### Crystals that contain sulfur: degree of spin polarisation near the Fermi level and net spin moment per atom

Calculated values of degree of spin polarisation near the Fermi level and net spin moment per atom for 11 crystals that contain sulfur are collected in the table. The calculations used PW91 in SIESTA. All structures come from an earlier relaxation with PBEsol, a different method. Unlike the other columns, the mean atomic mass comes from the formula, not from the calculations.

\begin{tabular}{lrrrr}
\hline
crystal & structure & degree of spin polarisation (\%) & mean atomic mass (u) & net moment per atom (μB) \\
\hline
La2VFeS6 & Fm-3m & 12.1 & 57.70 & 0.4 \\
Y2Fe2S3O3 & P-4m2 & 57.4 & 43.37 & 0.5 \\
Y2V2S3O3 & P-4m2 & 87.7 & 42.39 & 0.4 \\
Mn4CdP4S & I4/mmm & 38.6 & 48.81 & 1.2 \\
BaMoS3 & P6\_3/mmc & 67.5 & 65.89 & 0.3 \\
LaMnPS & P4/nmm & 2.3 & 64.22 & 0.4 \\
CdFe4P4S & I4/mmm & 14.4 & 49.17 & 0.4 \\
Mn4CdS5 & R-3m & 13.6 & 49.25 & 1.8 \\
Y2Mn2S3O3 & P-4m2 & 15.2 & 43.19 & 0.8 \\
Li2Cr2CS & P4mm & 2.7 & 26.99 & 0.1 \\
Y2Co2S3O3 & P-4m2 & 33.1 & 43.99 & 0.1 \\
\hline
\end{tabular}

With 87.7 %, Y2V2S3O3 has the highest degree of spin polarisation near the Fermi level in the table, while LaMnPS has the lowest, 2.3 %. Here, knowing the mean atomic mass of a crystal says little about its degree of spin polarisation near the Fermi level. A mean degree of spin polarisation near the Fermi level of 48.4 % belongs to the 4 crystals that contain oxygen. For the remaining crystals it is 21.6 %.